Calculations with PBEsol, carried out in VASP, provide the gap between filled and empty levels and change in volume per atom of the 6 vanadium-doped crystals that contain phosphorus listed in the table below.

\begin{tabular}{lrrrr}
\hline
crystal & crystal structure & defect & gap between filled and empty levels (eV) & change in volume (\%) \\
\hline
BPO4 & I-4 & V-doped, cell of 30 atoms & 3.414 & 4.9 \\
AlP & zinc blende & V-doped, cell of 54 atoms & 0.397 & 0.0 \\
TiPN3 & Amm2 & V-doped, cell of 30 atoms & 0.019 & -0.6 \\
ZnSnP2 & I-42d & V-doped, cell of 32 atoms & 0.000 & -1.7 \\
NbP2 & C2/m & V-doped, cell of 36 atoms & 0.000 & -1.1 \\
TaP & I4\_1md & V-doped, cell of 36 atoms & 0.000 & -0.8 \\
\hline
\end{tabular}

On the whole, the gap between filled and empty levels is larger where the change in volume per atom is larger.